This table collects calculated bulk modulus, minimum optical phonon frequency and Young's modulus for 13 crystals of space group Pm. The calculations used PET-OMat-S and were carried out in UPET 0.3.1.

| crystal | bulk modulus (GPa) | min. optical phonon at Γ (cm⁻¹) | Young's modulus (GPa) |
|---|---|---|---|
| Ti3CrCN3 | 260.01 | 230.53 | 416 |
| Sc5Al3N8 | 207.25 | 146.13 | 347 |
| W3MoSi7Ge | 205.92 | 132.96 | 367 |
| HfNb3Si4 | 177.53 | 132.62 | 259 |
| YScAl2N4 | 141.41 | 127.45 | 136 |
| Al4Ga4AsN7 | 149.81 | 86.46 | 227 |
| Ni3PtGe4 | 131.55 | 79.10 | 126 |
| Zr3TiZnAl3 | 100.05 | 71.11 | 123 |
| Pd3PtGe4 | 125.61 | 69.13 | 123 |
| Ta2PtWSi4 | 194.63 | 60.46 | 129 |
| Zn3Pd3GeSn | 100.77 | 45.80 | 53 |
| PdPt3Ge4 | 137.27 | 44.15 | 123 |
| Bi3Sb | 47.57 | 31.17 | 39 |

The Young's modulus mostly increases along with the minimum optical phonon frequency, with some exceptions. Compare Zr3TiZnAl3 and Ta2PtWSi4: the minimum optical phonon frequency is 71.11 cm⁻¹ for Zr3TiZnAl3 and 60.46 cm⁻¹ for Ta2PtWSi4, so Zr3TiZnAl3 has the higher minimum optical phonon frequency. Its Young's modulus is nevertheless lower, at 123 GPa against 129 GPa. Across the table, Ti3CrCN3 is at the top end of the minimum optical phonon frequency range with 230.53 cm⁻¹, and Bi3Sb is at the bottom end with 31.17 cm⁻¹.